**Change in volume per atom and distance to the site's neighbours for a set of zinc-doped crystals that contain silicon**

Here are calculated values for 10 zinc-doped crystals that contain silicon, covering change in volume per atom and distance to the site's neighbours, obtained with PET-OMAD-S using UPET.

```
crystal,crystal structure,defect,change in volume (%),mean distance to neighbours (Å)
PdPt3Si4,Pm,"Zn-doped, cell of 32 atoms",0.1,2.656
CoNiSi4,R-3m,"Zn-doped, cell of 24 atoms",0.5,2.384
NiPdSi,P-62m,"Zn-doped, cell of 27 atoms",0.7,2.421
ZrSi2,Cmcm,"Zn-doped, +1.2% biaxial strain in the (001) plane, cell of 30 atoms",0.1,2.740
Pd4SiGe,P-6,"Zn-doped, cell of 36 atoms",-0.1,2.609
Co3NiSi8,Pm-3m,"Zn-doped, cell of 24 atoms",0.8,2.377
Ti2SiGe,P2/m,"Zn-doped, +1.5% biaxial strain in the (001) plane, cell of 24 atoms",-0.5,2.782
MgHgPtSi,P6_3mc,"Zn-doped, cell of 32 atoms",-1.3,2.795
WSiGe,I4mm,"Zn-doped, cell of 27 atoms",0.4,2.677
Ba3Al3SiGe2,R32,"Zn-doped, cell of 36 atoms",0.8,2.477
```

The change in volume per atom and the distance to the site's neighbours broadly run against each other here: where the first is larger, the second is usually smaller. One pair that goes against the trend is Zn-doped WSiGe and Zn-doped Pd4SiGe. The change in volume per atom is 0.4 % for Zn-doped WSiGe and -0.1 % for Zn-doped Pd4SiGe, while the distance to the site's neighbours is 2.677 Å and 2.609 Å, so the distance to the site's neighbours of Zn-doped WSiGe is larger despite its larger change in volume per atom.